**Density and volume per atom of crystals of space group P-3m1 that contain sulfur**

For 9 crystals of space group P-3m1 that contain sulfur, we collect here the density and volume per atom as obtained from PBE calculations carried out in VASP. The mean atomic mass simply reflects the formula of each crystal and is not a calculated result.

```json
[
  {"crystal": "ZnCd2SeS2", "density (g/cm³)": 5.87, "mean atomic mass (u)": 72.2, "volume per atom (Å³)": 20.4},
  {"crystal": "Sn3SeS2", "density (g/cm³)": 5.34, "mean atomic mass (u)": 83.2, "volume per atom (Å³)": 25.9},
  {"crystal": "ZrIn2S2", "density (g/cm³)": 5.24, "mean atomic mass (u)": 77.0, "volume per atom (Å³)": 24.4},
  {"crystal": "Hf3SnS8", "density (g/cm³)": 4.92, "mean atomic mass (u)": 75.9, "volume per atom (Å³)": 25.6},
  {"crystal": "CdS4", "density (g/cm³)": 4.11, "mean atomic mass (u)": 48.1, "volume per atom (Å³)": 19.5},
  {"crystal": "BiS7", "density (g/cm³)": 3.64, "mean atomic mass (u)": 54.2, "volume per atom (Å³)": 24.7},
  {"crystal": "MgBe2S3", "density (g/cm³)": 2.71, "mean atomic mass (u)": 23.1, "volume per atom (Å³)": 14.1},
  {"crystal": "MgS", "density (g/cm³)": 2.56, "mean atomic mass (u)": 28.2, "volume per atom (Å³)": 18.3},
  {"crystal": "Ca2S3", "density (g/cm³)": 2.45, "mean atomic mass (u)": 35.3, "volume per atom (Å³)": 23.9}
]
```

In terms of volume per atom, the table spans from MgBe2S3, at 14.1 Å³, up to Sn3SeS2, at 25.9 Å³. In most cases, a crystal with a higher mean atomic mass than another also has a larger volume per atom. An example of an exception is provided by ZnCd2SeS2 and BiS7. The mean atomic mass is higher for ZnCd2SeS2 (72.2 u) than for BiS7 (54.2 u), but the volume per atom is smaller for ZnCd2SeS2, at 20.4 Å³ against 24.7 Å³.